Listed here are 15 films that contain copper together with their work function and mean nearest-neighbour distance. The calculations used r2SCAN as implemented in VASP.

| crystal | crystal structure | film | work function (eV) | mean nearest-neighbour distance (Å) |
|---|---|---|---|---|
| CuS2(001) | Pa-3 | 11.4 Å | 5.3 | 2.1489 |
| ZrCuSiP(100) | P4/nmm | 5.3 Å | 4.7 | 2.4315 |
| Al3NiCu(11-20) | P-3m1 | 4.1 Å | 4.7 | 2.4242 |
| Al4Cu(110) | I4/mmm | 6.0 Å | 4.6 | 2.6506 |
| AlCu(11-20) | WC type | 8.3 Å | 4.2 | 2.4803 |
| Al2Cu(101) | I4/mcm | 9.4 Å | 4.6 | 2.4836 |
| Ti2AlCu(110) | Pmmm | 6.9 Å | 4.3 | 2.6579 |
| LaGa3Cu(100) | I4mm | 4.2 Å | 4.0 | 2.6212 |
| Cu2Ag(11-20) | P-3m1 | 4.0 Å | 4.3 | 2.4998 |
| NiCu2Ag(100) | I-4m2 | 3.7 Å | 4.6 | 2.4674 |
| CeCu2Si2(100) | I4/mmm | 8.1 Å | 3.9 | 2.4824 |
| ZnCuTe2(11-20) | P3m1 | 4.1 Å | 5.5 | 2.4779 |
| Cu5Pt(100) | C2/m | 5.2 Å | 4.5 | 2.4931 |
| Cu2As(100) | P4/nmm | 5.6 Å | 5.0 | 2.3648 |
| Mg2Cu3Si(10-10) | P6_3/mmc | 4.3 Å | 3.9 | 2.5222 |

As a rule, the entries with a larger work function are those with a smaller mean nearest-neighbour distance. Al4Cu(110) and CeCu2Si2(100) go against this: Al4Cu(110) has the larger work function of the two (4.6 eV against 3.9 eV), yet its mean nearest-neighbour distance is larger, 2.6506 Å against 2.4824 Å. Likewise, Ti2AlCu(110) has a larger work function than Mg2Cu3Si(10-10), 4.3 eV compared with 3.9 eV, while its mean nearest-neighbour distance is larger, with 2.6579 Å for Ti2AlCu(110) and 2.5222 Å for Mg2Cu3Si(10-10). For the 3 entries that contain silicon, the mean work function comes to 4.2 eV, while the rest come to 4.6 eV.